For 8 crystals of space group I4mm that contain tin, the band gaps were calculated at the LAK level using VASP 6.6.1. The results are collected in the following table. Before the calculations, each structure was relaxed using r2SCAN. The mean atomic mass column is derived from the formula of each crystal, not calculated.

| crystal | mean atomic mass (u) | band gap (eV) |
|---|---|---|
| SnPb2Se2S | 120.5 | 0.4 |
| SnPb4Se2S3 | 120.2 | 0.4 |
| Cu2AgAuSn2 | 111.6 | 0.0 |
| Cd4SnTe2S3 | 92.0 | 0.0 |
| Ge4SnTe2Se3 | 90.1 | 0.3 |
| Cd2SnSe2S | 88.9 | 0.0 |
| Mg2SnSe2S | 59.6 | 0.2 |
| WSnO5 | 54.6 | 2.6 |

No clear trend connects the band gap with the mean atomic mass for these crystals. Split the table into the 5 crystals that contain sulfur and the rest. The mean band gap is 0.2 eV for the first group and 1.0 eV for the second.